Calculations with PBEsol in VASP provide the mean nearest-neighbour distance and electronic permittivity of 11 crystals that contain oxygen, which are set out in the table below.

```
crystal     structure  mean nearest-neighbour distance (Å)  electronic relative permittivity
HfTiO4           P2_1                                 1.98                               6.3
HfTiO4           Pnc2                                 1.91                               5.8
SiCO4            Cmmm                                 1.63                               5.2
Sr2LiReO6        I4/m                                 2.04                               4.9
Sc3GaO6            R3                                 2.01                               4.8
Ba2MgWO6        Fm-3m                                 2.13                               4.6
Ba3SiO5        I4/mcm                                 2.11                               3.9
YH3O3            P6_3                                 1.18                               3.5
Na5Li3O4        P-43m                                 2.25                               3.1
TiSiO4             Cc                                 1.66                               2.6
SiO2       P2_12_12_1                                 1.62                               2.3
```

Within this set, HfTiO4 (P2_1) has the highest electronic permittivity, at 6.3, whereas SiO2 has the lowest electronic permittivity, at 2.3. The electronic permittivity offers little guidance as to the mean nearest-neighbour distance here, since the two show no clear connection across the table.